Formation energies across crystals of three elements

Ran 19 crystals of three elements in VASP 6.6.1 with PBE. The table lists the resulting formation energies. The mean atomic mass column comes from the formula, not from the calculations.

```json
[
  {"crystal": "Lu2NiSn3", "structure": "P6_3/mmc", "mean atomic mass (u)": 127.46, "formation energy (eV/atom)": -0.37},
  {"crystal": "YCoSn4", "structure": "Cmmm", "mean atomic mass (u)": 103.78, "formation energy (eV/atom)": -0.32},
  {"crystal": "KV6Au4", "structure": "Fddd", "mean atomic mass (u)": 102.97, "formation energy (eV/atom)": 0.24},
  {"crystal": "Y3MnRh5", "structure": "R-3", "mean atomic mass (u)": 92.91, "formation energy (eV/atom)": -0.58},
  {"crystal": "AlGa5Sb6", "structure": "P3m1", "mean atomic mass (u)": 92.18, "formation energy (eV/atom)": -0.16},
  {"crystal": "Ni3Pd3Sn2", "structure": "Pmm2", "mean atomic mass (u)": 91.59, "formation energy (eV/atom)": -0.29},
  {"crystal": "Sb2Se8I", "structure": "I422", "mean atomic mass (u)": 91.11, "formation energy (eV/atom)": 0.05},
  {"crystal": "AlInMo6", "structure": "Pm-3", "mean atomic mass (u)": 89.69, "formation energy (eV/atom)": -0.02},
  {"crystal": "Er4Ga6Ni7", "structure": "Im-3m", "mean atomic mass (u)": 88.13, "formation energy (eV/atom)": -0.57},
  {"crystal": "LaCu2Ge2", "structure": "I4/mmm", "mean atomic mass (u)": 82.25, "formation energy (eV/atom)": -0.56},
  {"crystal": "Ni9Sn2Sb", "structure": "I4/mmm", "mean atomic mass (u)": 73.95, "formation energy (eV/atom)": -0.16},
  {"crystal": "GeSnN2", "structure": "I-42d", "mean atomic mass (u)": 54.84, "formation energy (eV/atom)": 0.34},
  {"crystal": "BaSb2O6", "structure": "P-31m", "mean atomic mass (u)": 52.98, "formation energy (eV/atom)": -1.91},
  {"crystal": "HfGeO4", "structure": "P4/mmm", "mean atomic mass (u)": 52.52, "formation energy (eV/atom)": -2.13},
  {"crystal": "SrFe9Si5", "structure": "P6_3/mmc", "mean atomic mass (u)": 48.71, "formation energy (eV/atom)": -0.29},
  {"crystal": "TiVSi2", "structure": "Pmm2", "mean atomic mass (u)": 38.74, "formation energy (eV/atom)": -0.41},
  {"crystal": "Ga2CuO4", "structure": "spinel", "mean atomic mass (u)": 38.14, "formation energy (eV/atom)": -1.41},
  {"crystal": "MgNi3C2", "structure": "P6_422", "mean atomic mass (u)": 37.40, "formation energy (eV/atom)": 0.24},
  {"crystal": "GeSiC2", "structure": "P4/mmm", "mean atomic mass (u)": 31.18, "formation energy (eV/atom)": 0.92}
]
```

For formation energy, GeSiC2 is at the top with 0.92 eV/atom and HfGeO4 at the bottom with -2.13 eV/atom. Checked mean atomic mass against formation energy. No clear relation in this set. 3 crystals contain oxygen. Their mean formation energy is -1.82 eV/atom. The others average -0.12 eV/atom. Similar mean atomic mass, different formation energy: Ga2CuO4 (38.14 u, -1.41 eV/atom) and MgNi3C2 (37.40 u, 0.24 eV/atom).